**Calculated maximum shift of a host atom, gap between filled and empty levels and maximum atomic spin moment of point defects in crystals that contain cobalt**

Listed below are 7 point defects in crystals that contain cobalt with their maximum shift of a host atom, gap between filled and empty levels and maximum atomic spin moment. These are calculated values, obtained with PBE in VASP.

```
crystal,crystal structure,defect,max. shift of a host atom (Å),gap between filled and empty levels (eV),max. spin moment of an atom (μB)
MnCoF4,Cmm2,"Mn-on-Co antisite, cell of 24 atoms",0.05,0.320,4.55
AlCo2O4,Imma,"O vacancy (next to 2 Al and 2 Co), cell of 27 atoms",0.17,0.254,2.45
BaCoF4,Cmc2_1,"Cu interstitial, cell of 25 atoms",1.23,0.092,2.62
Li2NbCo3O8,P6_3mc,"Nb-on-Co antisite, cell of 28 atoms",0.31,0.072,2.46
CoSb3,Im-3,"Co-on-Sb antisite, cell of 32 atoms",0.30,0.000,1.70
Li4CoCuO4,P2/m,"Co-on-Cu antisite, cell of 40 atoms",0.09,0.000,1.11
ZnCoO3,R-3,"O interstitial, cell of 41 atoms",0.86,0.000,0.72
```

The maximum atomic spin moment ranges from 0.72 μB for the O interstitial in ZnCoO3 to 4.55 μB for the Mn-on-Co antisite in MnCoF4. Crystals with a larger maximum atomic spin moment tend, on the whole, to have a larger gap between filled and empty levels as well. An exception can be seen in the Cu interstitial in BaCoF4, whose maximum atomic spin moment (2.62 μB) is larger than that of the O vacancy in AlCo2O4 (2.45 μB), while its gap between filled and empty levels (0.092 eV) is smaller than that of the O vacancy in AlCo2O4 (0.254 eV). Averaged over the 4 crystals that contain oxygen, the maximum atomic spin moment is 1.69 μB. For the remaining crystals it is 2.96 μB. The maximum atomic spin moment is 2.45 μB for the O vacancy in AlCo2O4 and 2.46 μB for the Nb-on-Co antisite in Li2NbCo3O8, practically the same. The gap between filled and empty levels, by contrast, is 0.254 eV and 0.072 eV respectively.